Below are the elastic constant C13, elastic constant C12 and maximum zone-centre phonon frequency without LO shift of 12 crystals that contain titanium. The values are results of PET-OMat-S+D3(BJ) calculations carried out with UPET.

| crystal | C13 (GPa) | C12 (GPa) | max. phonon at Γ, no LO shift (cm⁻¹) |
|---|---|---|---|
| TiSi5N8 (I-4) | 186.53 | 222.19 | 924.87 |
| Ti3Si3N8 (P-6) | 111.12 | 158.13 | 954.66 |
| ZrTiCo2P2 (P-4m2) | 113.93 | 117.66 | 403.57 |
| ZrTiCo2Bi2 (P-4m2) | 67.13 | 105.67 | 251.12 |
| Ti2InNi2P (R3m) | 104.10 | 100.83 | 335.20 |
| Ti3Pt3SiGe2 (I-4m2) | 138.53 | 96.06 | 344.19 |
| TiBrCl (P4/nmm) | −2.21 | 72.37 | 230.70 |
| TiCu2PbSe4 (I-4) | 51.83 | 52.25 | 313.41 |
| TiSn3SeS7 (P3m1) | 11.99 | 38.37 | 365.46 |
| TiPBr (P3m1) | 10.77 | 25.16 | 378.28 |
| TiPbBr6 (R3) | 5.67 | 12.59 | 232.25 |
| TiPbI6 (R3) | 6.45 | 8.42 | 184.15 |

There is a tendency for the maximum zone-centre phonon frequency without LO shift to be higher in crystals whose elastic constant C13 is higher. The trend is broken by ZrTiCo2Bi2 and TiPBr. With 67.13 GPa, ZrTiCo2Bi2 has a higher elastic constant C13 than TiPBr with 10.77 GPa, but the maximum zone-centre phonon frequency without LO shift of ZrTiCo2Bi2 (251.12 cm⁻¹) is lower than that of TiPBr (378.28 cm⁻¹). Ti2InNi2P and TiSn3SeS7 also deviate from the trend: Ti2InNi2P has the higher elastic constant C13 (104.10 GPa against 11.99 GPa), but its maximum zone-centre phonon frequency without LO shift is lower (335.20 cm⁻¹ against 365.46 cm⁻¹).

Calculations of this kind do not show whether all of these crystals can be made. Some of them exist only on paper.